Crystals of space group Cm that contain nitrogen and their density, minimum direct gap and mean nearest-neighbour distance

The table below lists the density, minimum direct gap and mean nearest-neighbour distance of 11 crystals of space group Cm that contain nitrogen. All values were calculated with LDA in CP2K.

```
crystal,density (g/cm³),minimum direct gap (eV),mean nearest-neighbour distance (Å)
YScIn2N4,7.019,1.383,2.27
AlIn3N4,6.389,0.469,2.01
YScGa2N4,6.123,1.440,2.09
AlGaInN3,5.797,1.427,1.93
YAl2Ga2InN6,5.337,1.800,1.93
YScGaN3,5.018,1.813,2.03
YScAl2N4,4.804,1.642,2.05
Al3InN4,4.598,2.443,1.90
ScAl4GaN6,3.896,3.658,1.89
Al7InP4N4,3.356,0.380,2.02
AlB5P2N4,2.536,0.592,1.51
```

The minimum direct gap ranges from 0.380 eV for Al7InP4N4 to 3.658 eV for ScAl4GaN6. In this table, the minimum direct gap and the mean nearest-neighbour distance show no clear relation. The 5 crystals that contain gallium have a mean minimum direct gap of 2.028 eV. For the others, the mean is 1.151 eV. LDA usually underestimates volumes slightly. As a result, it gives densities that are slightly too high. The calculations leave open whether all of these crystals can be made. Some exist only on paper.